Each row gives maximum shift of a host atom, density of states near the Fermi level and outward shift of the neighbours for one of 7 nitrogen vacancies. The numbers were calculated with PBEsol, using the unnamed code.

```
crystal     crystal structure                                               defect  max. shift of a host atom (Å)  DOS within 0.4 eV of the Fermi level (states/eV per atom)  mean outward shift of neighbours (Å)
ZrTi4N5                  R-3m            N vacancy (site 2 of 3), cell of 39 atoms                          0.072                                                        0.4                                  0.07
ZrTa2Nb3N6                 Cm  N vacancy (next to 3 Nb and 3 Ta), cell of 35 atoms                          0.041                                                        0.3                                 -0.01
Nb4WCN4                  P3m1            N vacancy (site 3 of 4), cell of 39 atoms                          0.052                                                        0.3                                  0.00
TaWN2                   P-6m2                          N vacancy, cell of 35 atoms                          0.051                                                        0.3                                 -0.01
Hf2Ti3C2N3                R3m            N vacancy (site 3 of 3), cell of 39 atoms                          0.079                                                        0.3                                  0.05
TiMoN2                   C2/m  N vacancy (next to 4 Mo and 2 Ti), cell of 31 atoms                          0.070                                                        0.4                                  0.05
ZrN                 rock salt                          N vacancy, cell of 53 atoms                          0.060                                                        0.3                                  0.06
```

Where the maximum shift of a host atom is larger, the outward shift of the neighbours is usually larger too. Compare the N vacancy in Hf2Ti3C2N3 (maximum shift of a host atom 0.079 Å, outward shift of the neighbours 0.05 Å) with the N vacancy in ZrN (maximum shift of a host atom 0.060 Å, outward shift of the neighbours 0.06 Å). Here the crystal with the larger maximum shift of a host atom has the smaller outward shift of the neighbours. Among the entries, 3 contain titanium. Their outward shift of the neighbours averages 0.06 Å, while the other crystals average 0.01 Å.